**Survey of band gap and volume per atom across crystals with the zinc-blende structure**

This table gives the band gap and volume per atom of 6 crystals with the zinc-blende structure. The values are results of calculations with AM05+SOC in VASP. The mean atomic mass in the table was not computed. It is fixed by the chemical formula.

```
crystal	band gap (eV)	mean atomic mass (u)	volume per atom (Å³)
CdTe	0.41	120.00	34.771
InAs	0.00	94.87	28.428
GaAs	0.35	72.32	22.761
SnC	0.80	65.36	16.074
InN	0.00	64.41	15.538
GaN	1.82	41.87	11.348
```

The volume per atom spans a range from 11.348 Å³ for GaN to 34.771 Å³ for CdTe. Every crystal holds the same place in the order by volume per atom as in the order by mean atomic mass.